For 15 point defects in crystals that contain tungsten, the distance to the site's neighbours and change in volume per atom were calculated with PET-OMat-S using UPET. The results are tabulated below.

```json
[
  {"crystal": "NiWSi", "crystal structure": "Amm2", "defect": "25% Au", "mean distance to neighbours (Å)": 2.453, "change in volume (%)": 7.0},
  {"crystal": "TaWMoN3", "crystal structure": "P3m1", "defect": "Cl-doped, cell of 24 atoms", "mean distance to neighbours (Å)": 2.479, "change in volume (%)": 5.9},
  {"crystal": "W2Mo3Si3", "crystal structure": "Ibam", "defect": "8.33% Bi", "mean distance to neighbours (Å)": 2.735, "change in volume (%)": 3.3},
  {"crystal": "TiWC2", "crystal structure": "R-3m", "defect": "Cl-doped, cell of 52 atoms", "mean distance to neighbours (Å)": 2.506, "change in volume (%)": 2.5},
  {"crystal": "ZrWS2", "crystal structure": "Pmm2", "defect": "12.5% Se", "mean distance to neighbours (Å)": 2.686, "change in volume (%)": 1.8},
  {"crystal": "WTeO6", "crystal structure": "R-3", "defect": "Nb-doped, +1% biaxial strain in the (0001) plane, cell of 32 atoms", "mean distance to neighbours (Å)": 1.981, "change in volume (%)": 1.1},
  {"crystal": "WSi2", "crystal structure": "P6_222", "defect": "Ga-doped, cell of 27 atoms", "mean distance to neighbours (Å)": 2.660, "change in volume (%)": 0.6},
  {"crystal": "Sr2NiWO6", "crystal structure": "I4/m", "defect": "8.33% N", "mean distance to neighbours (Å)": 1.986, "change in volume (%)": 0.5},
  {"crystal": "TaW2Mo2N5", "crystal structure": "P-6m2", "defect": "20% C", "mean distance to neighbours (Å)": 2.190, "change in volume (%)": 0.4},
  {"crystal": "ZnWO4", "crystal structure": "P2/c", "defect": "Ta-doped, cell of 24 atoms", "mean distance to neighbours (Å)": 2.028, "change in volume (%)": 0.3},
  {"crystal": "Li2HfWO6", "crystal structure": "R3", "defect": "Ni-doped, cell of 40 atoms", "mean distance to neighbours (Å)": 2.047, "change in volume (%)": -0.1},
  {"crystal": "CrWB8", "crystal structure": "C2/m", "defect": "6.25% C", "mean distance to neighbours (Å)": 1.753, "change in volume (%)": -0.9},
  {"crystal": "W2C", "crystal structure": "P-31m", "defect": "Cr-doped, cell of 27 atoms", "mean distance to neighbours (Å)": 2.027, "change in volume (%)": -1.1},
  {"crystal": "HfWO5", "crystal structure": "Pm", "defect": "10% N", "mean distance to neighbours (Å)": 2.094, "change in volume (%)": -1.1},
  {"crystal": "WP2", "crystal structure": "Cmc2_1", "defect": "4.17% C", "mean distance to neighbours (Å)": 1.880, "change in volume (%)": -1.7}
]
```

- The largest change in volume per atom in the table belonged to NiWSi with 25% Au (7.0 %), the smallest to WP2 with 4.17% C (-1.7 %).
- A larger change in volume per atom tended to go with a larger distance to the site's neighbours.
- Nb-doped WTeO6 and HfWO5 with 10% N went against this tendency. Nb-doped WTeO6 had the larger change in volume per atom (1.1 % against -1.1 %), yet its distance to the site's neighbours (1.981 Å) was smaller than that of HfWO5 with 10% N (2.094 Å).